Table of Grüneisen parameter, volume per atom, heat capacity at 300 K and linear thermal expansion coefficient at 300 K for crystals that contain molybdenum

The table lists the Grüneisen parameter, volume per atom, heat capacity at 300 K and linear thermal expansion coefficient at 300 K of 6 crystals that contain molybdenum, calculated with PBEsol in VASP.

| crystal | structure | Grüneisen parameter at 300 K | volume per atom (Å³) | isobaric heat capacity at 300 K (J/(K·mol of atoms)) | linear thermal expansion at 300 K (×10⁻⁶/K) |
|---|---|---|---|---|---|
| Nb3Mo | Fm-3m | 1.724 | 16.800 | 24.4 | 7 |
| TaW2Mo | Pmmm | 1.610 | 16.012 | 24.0 | 5 |
| NbMo | Cmme | 1.627 | 16.318 | 23.9 | 6 |
| WMo3 | P4/mmm | 1.684 | 15.442 | 23.8 | 5 |
| MoSiGe | I4mm | 1.763 | 14.061 | 22.6 | 8 |
| BaSrMo2O8 | I-4 | 1.243 | 15.380 | 19.6 | 13 |

A higher heat capacity at 300 K mostly goes with a larger volume per atom. One departure from this is found for TaW2Mo compared with NbMo. The heat capacity at 300 K is higher for TaW2Mo (24.0 J/(K·mol of atoms) against 23.9 J/(K·mol of atoms)), but the volume per atom is smaller (16.012 Å³ against 16.318 Å³). At the ends of the range of the volume per atom stand Nb3Mo (16.800 Å³) and MoSiGe (14.061 Å³).